Computed effective electron mass and minimum direct gap of crystals that contain germanium

This memo covers 12 crystals that contain germanium. For each, effective electron mass and minimum direct gap were calculated with PBE+D3(BJ), using CP2K. The crystal structures were relaxed beforehand with PBEsol.

```
crystal           electron mass (mₑ)  minimum direct gap (eV)
Ge3Sn3N8 (P-6)                  0.18                      0.9
SiGe2SnO8 (C2/m)                0.25                      1.7
Zn2SiGeN4 (Pc)                  0.27                      2.8
In2SiGeO7 (Cm)                  0.30                      2.5
Si2Ge3SnN8 (Pm)                 0.31                      2.4
GeO2 (P6_3/mmc)                 0.33                      2.8
Si3Ge3N8 (R3)                   0.35                      3.0
Mg2SiGeO6 (R3)                  0.39                      4.7
Si3Ge3N8 (P-6)                  0.41                      3.5
Si3Ge3N8 (Cc)                   0.41                      3.6
Si2GeN4 (Cc)                    0.49                      3.6
Si5GeN8 (Cc)                    0.57                      4.3
```

The effective electron mass ranges from 0.18 mₑ for Ge3Sn3N8 to 0.57 mₑ for Si5GeN8. Sorting by minimum direct gap roughly sorts by effective electron mass too. A larger minimum direct gap mostly means a larger effective electron mass. Mg2SiGeO6 and Si2GeN4 do not fit. With 4.7 eV against 3.6 eV, Mg2SiGeO6 has the larger minimum direct gap. Its effective electron mass, 0.39 mₑ, is nonetheless smaller than that of Si2GeN4, 0.49 mₑ. Compare also Zn2SiGeN4 with Si2Ge3SnN8. The minimum direct gap is larger for Zn2SiGeN4 (2.8 eV) than for Si2Ge3SnN8 (2.4 eV). The effective electron mass does not follow. It is smaller for Zn2SiGeN4 (0.27 mₑ) than for Si2Ge3SnN8 (0.31 mₑ). For crystals that contain tin (3 of them), the average effective electron mass is 0.25 mₑ. For the others it is 0.39 mₑ.